### Volume per atom and formation energy for a set of crystals that contain zirconium

For this report I calculated the volume per atom and formation energy of 13 crystals that contain zirconium, using PET-OMat-S in UPET 0.3.1, and the results are gathered in the table below.

\begin{tabular}{lrr}
\hline
crystal & volume per atom (Å³) & formation energy (eV/atom) \\
\hline
ZrNbC (P2/m) & 15.738 & -0.55 \\
ZrHfTaN3 (P2\_1/m) & 11.496 & -1.53 \\
ZrFe2 (cubic Laves) & 14.477 & -0.29 \\
Zr2FePd3 (R-3m) & 16.878 & -0.44 \\
Zr3Ta3Pb4 (Amm2) & 22.522 & 0.32 \\
BaZrAl6 (P4/mmm) & 20.879 & -0.12 \\
Zr2CN (C2/m) & 12.602 & -1.42 \\
Zr2Hf2Nb2C3N3 (Pm) & 11.947 & -1.27 \\
ZrCo6Ge5Sn (P-6m2) & 13.766 & -0.29 \\
ZrAl2Sn (Pmm2) & 20.370 & -0.18 \\
Zr2VZn3 (R-3m) & 17.002 & -0.16 \\
Zr3HfTi2N6 (Cm) & 11.288 & -1.77 \\
ZrTa7Si8 (Amm2) & 16.357 & -0.30 \\
\hline
\end{tabular}

The volume per atom is largest for Zr3Ta3Pb4, at 22.522 Å³, and smallest for Zr3HfTi2N6, at 11.288 Å³. There is a general tendency for the volume per atom to be larger where the formation energy is higher. ZrFe2 and Zr2FePd3 are a case where the tendency fails, since ZrFe2 has the higher formation energy (-0.29 eV/atom compared with -0.44 eV/atom) but a volume per atom that is smaller (14.477 Å³ compared with 16.878 Å³). Another case that does not fit is ZrCo6Ge5Sn against ZrNbC. Although ZrCo6Ge5Sn has the higher formation energy, at -0.29 eV/atom rather than -0.55 eV/atom, its volume per atom of 13.766 Å³ is smaller than the 15.738 Å³ calculated for ZrNbC. Averaged over the 4 crystals that contain nitrogen, the volume per atom is 11.833 Å³, compared with 17.554 Å³ for the rest.